Each row of the table is one of 11 crystals that contain tantalum, and the columns give the density of states near the Fermi level, formation energy and Fermi velocity. These values were obtained by calculation with PBE in VASP 6.6.1.

| crystal | DOS within 0.2 eV of the Fermi level (states/eV per atom) | formation energy (eV/atom) | mean Fermi velocity (×10⁵ m/s) |
|---|---|---|---|
| TaCrP2 (P3m1) | 0.71 | 0.03 | 1.7 |
| TaMnN2 (P-6m2) | 0.54 | -0.55 | 2.1 |
| TiTaCo2 (Pmm2) | 0.99 | -0.26 | 2.6 |
| TiTaC2 (Pmm2) | 0.82 | -0.20 | 2.7 |
| TaCo2Ni (Pmm2) | 0.86 | -0.09 | 2.7 |
| TaCo2Ir (P4/mmm) | 0.84 | -0.39 | 3.0 |
| Ta2AlCu (P4/mmm) | 0.76 | -0.06 | 3.5 |
| TaCoIrRu (Pmmm) | 0.85 | -0.39 | 3.9 |
| TaRu3 (Cu3Au type) | 1.15 | -0.18 | 4.7 |
| HfTaC2 (R3m) | 0.35 | -0.27 | 5.1 |
| TaRe2Mo (P2/m) | 0.79 | -0.06 | 5.3 |

For formation energy, the table runs from -0.55 eV/atom for TaMnN2 up to 0.03 eV/atom for TaCrP2. The formation energy and the Fermi velocity do not follow each other in any clear way across these crystals.